Below you'll find change in volume per atom and distance to the site's neighbours for 14 point defects in crystals that contain tin. These are calculated values (PET-OMAD-S, run in UPET 0.3.1).

```
crystal      crystal structure                      defect  change in volume (%)  mean distance to neighbours (Å)
SnSb2Te2Se2               R-3m  Ga-doped, cell of 28 atoms                -1.622                            2.710
SnO2                      Pbcn                     12.5% F                 5.941                            2.253
LiSnTeSe                   R3m                      25% Br                 3.233                            2.901
CuAg5Sn2                    Pm                    12.5% Pb                 1.081                            2.990
Si3Ge2Sn                  P3m1  As-doped, cell of 24 atoms                 0.586                            2.500
CuAg4AuSn4                  Pm                    12.5% Pb                 0.706                            3.013
CuSn                 NiAs type                    12.5% In                -0.101                            2.705
Sn                    I4_1/amd                    6.25% Al                -2.056                            2.932
Si7SnC8                     Cm                     6.25% N                -0.503                            1.946
CdSnSb2                    R3m   P-doped, cell of 28 atoms                -2.066                            2.638
SnSb                 rock salt  Bi-doped, cell of 32 atoms                 0.752                            3.096
Au5Sn                      R32  Re-doped, cell of 24 atoms                -0.924                            2.879
Si2Sn                     C2/m                    8.33% As                -0.754                            2.599
GeSn3                     P2/m                    4.17% Ga                -1.546                            2.582
```

In this set, knowing the distance to the site's neighbours doesn't tell you much about the change in volume per atom. The change in volume per atom ranges from -2.066 % for P-doped CdSnSb2 up to 5.941 % for SnO2 with 12.5% F.